The bulk modulus, longitudinal speed of sound, Debye temperature and volume per atom of crystals of three elements

For 16 crystals of three elements, we calculated the bulk modulus, longitudinal speed of sound, Debye temperature and volume per atom with PET-MAD-S 1.6, using UPET 0.3.1. The results are collected in the table below.

```
crystal    structure  bulk modulus (GPa)  longitudinal speed of sound (km/s)  elastic Debye temperature (K)  volume per atom (Å³)
ScIn3N4        Pm-3m               183.2                               6.653                          553.9                12.272
ZrW2N3        Cmc2_1               295.5                               6.357                          541.7                10.782
HfNbO4            Pc               222.9                               6.496                          503.8                11.210
ZrRuSi2       Pmc2_1               147.1                               6.296                          472.6                15.792
Ta2SiC          R-3m               206.6                               5.094                          360.9                13.733
Ca3GeSe4       Pm-3m                51.5                               4.819                          318.6                25.511
TiTaRe2         P2/m               195.9                               4.378                          302.0                15.677
Y2ClF            R3m                53.1                               4.663                          294.0                23.781
NaMgSb        P4/nmm                29.0                               4.158                          281.3                27.200
LiIn2Rh      Heusler                95.5                               4.200                          281.3                16.834
Ta2NbRu3      P4/mmm               194.6                               4.432                          256.5                15.890
In4As3P         Amm2                57.8                               4.125                          237.7                27.726
Hg3Os4Si3       C2/m               135.4                               3.698                          224.1                17.218
Zn3Br4F2      I4/mmm                38.9                               3.712                          213.8                24.218
ZnCuAu          Imma               112.9                               3.611                          212.8                15.523
KTlTe           Pnma                 9.0                               1.660                           89.3                37.932
```

As a rule, though not a strict one, the bulk modulus decreases as the volume per atom increases. Ta2NbRu3 and ZnCuAu run against this pattern. Ta2NbRu3 has the larger volume per atom (15.890 Å³ vs. 15.523 Å³), and still its bulk modulus, 194.6 GPa, is higher than the 112.9 GPa found for ZnCuAu.